**Mean nearest-neighbour distance, effective electron mass and density across crystals of space group P-4m2 that contain phosphorus**

I ran PBE calculations in VASP 6.6.1 for 9 crystals of space group P-4m2 that contain phosphorus. The table gives their mean nearest-neighbour distance, effective electron mass and density.

| crystal | mean nearest-neighbour distance (Å) | electron mass (mₑ) | density (g/cm³) |
|---|---|---|---|
| Nb2AsPO10 | 1.6630 | 1.50 | 4.097 |
| B2PN | 1.7402 | 0.29 | 3.154 |
| Al2Ga4As3P3 | 2.4184 | 0.09 | 4.053 |
| Ga4P3N | 2.2571 | 0.08 | 4.380 |
| Na2LiInP2 | 2.7340 | 0.08 | 3.032 |
| Ga4AsP3 | 2.4014 | 0.08 | 4.307 |
| AlIn5P6 | 2.5337 | 0.07 | 4.287 |
| Ga2AsP | 2.4207 | 0.05 | 4.581 |
| GaIn5P6 | 2.5376 | 0.05 | 4.508 |

- The density of Ga2AsP is the highest here, 4.581 g/cm³. The density of Na2LiInP2 is the lowest, 3.032 g/cm³.
- Effective electron mass and density mostly move in opposite directions. Where the effective electron mass is larger, the density is usually lower.
- Against this, Nb2AsPO10 has a larger effective electron mass than Na2LiInP2 (1.50 mₑ against 0.08 mₑ). Its density, 4.097 g/cm³, is higher than that of Na2LiInP2, 3.032 g/cm³.

The volumes here are from PBE, which usually gives them slightly larger than measured. The densities will be slightly low.